## A survey of formation energy, volume per atom and bulk modulus in crystals that contain tin

This table gathers the formation energy, volume per atom and bulk modulus of 10 crystals that contain tin, all computed at the LDA level with Quantum ESPRESSO.

| crystal | structure | formation energy (eV/atom) | volume per atom (Å³) | bulk modulus (GPa) |
|---|---|---|---|---|
| Mg2Sn | antifluorite | -0.24 | 24.62 | 48.1 |
| SnTe | rock salt | -0.29 | 30.31 | 50.7 |
| Sn3TeSe2 | P-3m1 | -0.38 | 27.04 | 56.8 |
| SnSe | rock salt | -0.44 | 25.57 | 60.1 |
| SiSn | Pmma | 0.14 | 26.00 | 63.0 |
| LaSn2Pb | P4/mmm | -0.60 | 26.61 | 65.5 |
| SnS | rock salt | -0.53 | 23.08 | 66.0 |
| ScCuSn | half-Heusler | -0.63 | 18.63 | 105.6 |
| ZrGe2SnO6 | P4/mmm | -1.82 | 12.94 | 182.7 |
| Nb6IrSn | Pm-3 | -0.29 | 17.03 | 214.1 |

Broadly speaking, volume per atom and bulk modulus move in opposite directions in this table. The trend fails for LaSn2Pb against Mg2Sn: LaSn2Pb leads in volume per atom (26.61 Å³ against 24.62 Å³), but its bulk modulus is higher (65.5 GPa against 48.1 GPa). The bulk modulus ranges from 48.1 GPa for Mg2Sn to 214.1 GPa for Nb6IrSn. Replacing one element by its heavier neighbours in the same group lowers the bulk modulus each time: SnS 66.0 GPa, SnSe 60.1 GPa, SnTe 50.7 GPa.